## Calculated shear modulus, volume per atom and minimum direct gap of crystals of space group P-6m2

Below are shear modulus, volume per atom and minimum direct gap for 10 crystals of space group P-6m2, as obtained from calculations with LDA in CP2K. Unlike the other columns, the mean atomic mass does not come from the calculations but from the formula.

| crystal | mean atomic mass (u) | shear modulus (GPa) | volume per atom (Å³) | minimum direct gap (eV) |
|---|---|---|---|---|
| Al2SeS | 41 | 19.7 | 22.393 | 2.251 |
| GaInS2 | 62 | 20.1 | 22.837 | 0.937 |
| InBPN | 43 | 27.8 | 16.717 | 0.827 |
| GaBP2 | 36 | 29.4 | 19.394 | 0.602 |
| AlB3P2N2 | 19 | 39.1 | 12.762 | 0.556 |
| BAs | 43 | 40.6 | 17.580 | 0.613 |
| CrMoS4 | 46 | 46.8 | 16.034 | 0.758 |
| BP | 21 | 48.4 | 15.461 | 0.687 |
| YAlN2 | 36 | 57.5 | 13.506 | 0.577 |
| BN | 12 | 97.1 | 8.716 | 4.326 |

Volume per atom and shear modulus tend to move in opposite directions here. Crystals with a larger volume per atom mostly show a lower shear modulus. Compared with AlB3P2N2, CrMoS4 has a larger volume per atom (16.034 Å³ against 12.762 Å³) but a higher shear modulus (46.8 GPa against 39.1 GPa), contrary to the tendency. BN has the highest shear modulus, at 97.1 GPa. Al2SeS has the lowest, at 19.7 GPa. Separating the 4 crystals that contain nitrogen from the others gives mean shear moduli of 55.4 GPa and 34.2 GPa, respectively.